We calculated the band gap and ionisation energy of 12 films that contain oxygen with LDA, using GPAW, and collected the results in the table. All structures had first been relaxed with a separate method, r2SCAN.

```
crystal        crystal structure    film  band gap (eV)  ionisation energy (eV)
CsClO4(001)                F-43m  16.2 Å            5.4                     7.3
BSbO4(100)                   I-4   9.6 Å            2.5                     6.8
Bi2O3(100)                P2_1/c  10.8 Å            2.4                     4.5
NbBiO4(110)               Cmc2_1  11.3 Å            2.4                     6.8
PbSO3(010)                P2_1/m  10.6 Å            2.9                     6.4
BaWO4(001)                I4_1/a  12.5 Å            4.3                     7.1
TiO2(001)                 P2_1/c  10.0 Å            2.6                     8.0
PbO2(010)                   Pbcn   8.9 Å            0.2                     7.3
Na3BiO4(010)                P2/c  13.4 Å            1.0                     5.1
MgZnO2(11-20)              P-6m2   5.2 Å            1.3                     5.3
SiO2(001)                 rutile   4.0 Å            2.1                     7.2
SrSO3(010)                P2_1/m  10.5 Å            3.9                     6.0
```

TiO2(001) has the highest ionisation energy, 8.0 eV, and Bi2O3(100) the lowest, 4.5 eV. In this table, band gap and ionisation energy show no clear relation. Mean ionisation energy: 5.5 eV for the 3 crystals that contain bismuth, 6.8 eV for all others.